Using MACE with MACE-MPA-0, we obtained the substitution energy and change in volume per atom of 10 barium-doped crystals that contain oxygen, listed below.

| crystal | crystal structure | defect | substitution energy (eV) | change in volume (%) |
|---|---|---|---|---|
| LiTaO3 | R3c | Ba-doped, cell of 40 atoms | 9.55 | 6.1 |
| La2O3 | P-3m1 | Ba-doped, cell of 30 atoms | 2.92 | 2.9 |
| LaYScAlO6 | R3 | Ba-doped, cell of 40 atoms | 3.31 | 2.0 |
| La4Y2O9 | P3m1 | Ba-doped, cell of 45 atoms | 3.08 | 1.8 |
| Sr2ZrTiO6 | I4/m | Ba-doped, cell of 30 atoms | 0.31 | 1.3 |
| Rb3CuO2 | P2_1/c | Ba-doped, cell of 24 atoms | −1.19 | 1.0 |
| SrTiO3 | cubic perovskite | Ba-doped, cell of 40 atoms | 0.42 | 0.9 |
| RbNaH2O2 | Pm | Ba-doped, cell of 36 atoms | −2.32 | 0.7 |
| KNbO3 | P4mm | Ba-doped, cell of 40 atoms | −2.53 | −0.1 |
| CsO2 | I4/mmm | Ba-doped, cell of 24 atoms | −2.54 | −3.7 |

Among these crystals, Ba-doped LiTaO3 has the largest change in volume per atom (6.1 %) and Ba-doped CsO2 the smallest (−3.7 %). The substitution energy and the change in volume per atom broadly rise together: where the substitution energy is higher, the change in volume per atom is mostly larger. The trend does not hold for Ba-doped LaYScAlO6 and Ba-doped La2O3. Although Ba-doped LaYScAlO6 has the higher substitution energy (3.31 eV versus 2.92 eV), its change in volume per atom of 2.0 % is smaller than the 2.9 % of Ba-doped La2O3. All defects are treated as neutral, with energies given for exchange of atoms with the pure elements.